Calculations with PBE, carried out in the unnamed plane-wave code, yielded the maximum shift of a host atom, maximum atomic spin moment and outward shift of the neighbours of the 7 point defects in crystals that contain rubidium shown in the table.

| crystal | crystal structure | defect | max. shift of a host atom (Å) | max. spin moment of an atom (μB) | mean outward shift of neighbours (Å) |
|---|---|---|---|---|---|
| Cs2Rb2BrCl3 | Pmm2 | Cl vacancy (next to 2 Br, 4 Cl, 4 Cs and 4 Rb), +0.8% biaxial strain in the (100) plane, cell of 31 atoms | 0.05 | 0.02 | 0.019 |
| RbLuSO | R3m | Lu vacancy, cell of 27 atoms | 0.59 | 0.25 | 0.590 |
| Rb2IrF6 | P-3m1 | F vacancy, cell of 26 atoms | 0.46 | 0.41 | 0.026 |
| RbBe2BO3F2 | R32 | B vacancy, cell of 35 atoms | 0.12 | 0.64 | 0.119 |
| RbNaH2O2 | Pm | H vacancy (site 2 of 2), cell of 47 atoms | 1.25 | 0.70 | 0.941 |
| CsRbNi2Cl6 | P-6m2 | Cl vacancy (site 1 of 2), cell of 29 atoms | 0.19 | 1.48 | 0.121 |
| Rb2MnS2 | Ibam | S vacancy, cell of 29 atoms | 0.12 | 4.07 | -0.085 |

- In most cases, the maximum shift of a host atom is larger where the outward shift of the neighbours is larger.
- One departure is seen for the Cl vacancy in Cs2Rb2BrCl3, whose outward shift of the neighbours of 0.019 Å is larger than the -0.085 Å of the S vacancy in Rb2MnS2, while its maximum shift of a host atom of 0.05 Å is smaller than the 0.12 Å of the S vacancy in Rb2MnS2.
- With 1.25 Å, the maximum shift of a host atom of the H vacancy in RbNaH2O2 is the largest in the table. That of the Cl vacancy in Cs2Rb2BrCl3, 0.05 Å, is the smallest.
- Averaged over the 3 crystals that contain oxygen, the maximum shift of a host atom is 0.65 Å, compared with 0.21 Å for the rest of the table.